**Formation energy and mean nearest-neighbour distance across crystals that contain lutetium**

We calculated the formation energy and mean nearest-neighbour distance of 14 crystals that contain lutetium. The method was r2SCAN, and the runs were done in VASP. The mean atomic mass is given by the composition. The calculations do not produce it.

```
crystal                    mean atomic mass (u)  formation energy (eV/atom)  mean nearest-neighbour distance (Å)
Li2LuMg (Heusler)                         53.29                      0.1051                                 3.05
Lu3Sc5Te (P-62m)                          97.48                     −0.3292                                 3.11
Lu3Ru2 (P6_3/m)                          145.41                     −0.3313                                 2.76
LuNi2Si2 (I4/mmm)                         69.71                     −0.8518                                 2.42
LuCuO3 (cubic perovskite)                 57.30                     −1.9666                                 2.02
LaLu4Sc3S12 (Pm)                          67.92                     −2.2091                                 2.61
LuMgNO (P4/mmm)                           57.32                     −2.4233                                 2.23
LuAl2GaO6 (P4/mmm)                        39.47                     −2.5952                                 1.97
LuCuO2 (R-3m)                             67.63                     −2.6031                                 1.93
LuInO3 (R-3c)                             67.56                     −2.6919                                 2.07
LuScAl2O6 (P2_1/c)                        36.99                     −3.4021                                 1.84
LuTaO4 (Imm2)                             69.99                     −3.4209                                 1.99
LaLuAl2O6 (P4/mmm)                        46.38                     −3.5713                                 2.00
LuScAl2O6 (R3)                            36.99                     −3.5859                                 1.92
```

In the table, Lu3Sc5Te has the largest mean nearest-neighbour distance. That value is 3.11 Å. At the other end sits LuScAl2O6 (P2_1/c), with 1.84 Å. Now compare the mean nearest-neighbour distance with the formation energy. Crystals whose mean nearest-neighbour distance is larger mostly have a higher formation energy too. This is a tendency, not a strict rule. Compare LaLuAl2O6 with LuCuO2. The mean nearest-neighbour distance is 2.00 Å for LaLuAl2O6 and 1.93 Å for LuCuO2. The formation energy is −3.5713 eV/atom for LaLuAl2O6 and −2.6031 eV/atom for LuCuO2. So here the trend breaks, since the formation energy of LaLuAl2O6 is lower. The mean nearest-neighbour distance of LuCuO3 is 2.02 Å. That of LaLuAl2O6 is 2.00 Å, nearly the same. But their formation energy values, −1.9666 eV/atom and −3.5713 eV/atom, are clearly apart.